For 8 crystals of three elements, the refractive index and band gap were calculated with PBEsol using VASP 6.6.1 and are given below. The structures used here were obtained from an earlier relaxation with PBE.

\begin{tabular}{lrrr}
\hline
crystal & structure & long-wavelength refractive index & band gap (eV) \\
\hline
Al4AsP3 & Amm2 & 2.95 & 1.235 \\
ZrGeO4 & Pc & 2.24 & 3.366 \\
Rb2ZrCl6 & Fm-3m & 1.68 & 3.577 \\
Rb2BrCl & P4/mmm & 1.66 & 3.916 \\
CsCdF3 & cubic perovskite & 1.63 & 3.077 \\
K2NaCl3 & P-3m1 & 1.55 & 4.813 \\
Sr3CdF8 & Pm-3m & 1.55 & 4.610 \\
RbMgF3 & cubic perovskite & 1.48 & 6.728 \\
\hline
\end{tabular}

At the extremes of refractive index lie Al4AsP3, with 2.95, and RbMgF3, with 1.48. Crystals with a larger band gap tend to have a lower refractive index.

Compared with CsCdF3, Rb2ZrCl6 has a larger band gap, 3.577 eV against 3.077 eV, and nevertheless a higher refractive index, 1.68 against 1.63. Averaged over the 3 crystals that contain fluorine, the refractive index is 1.55. The remaining crystals average 2.02.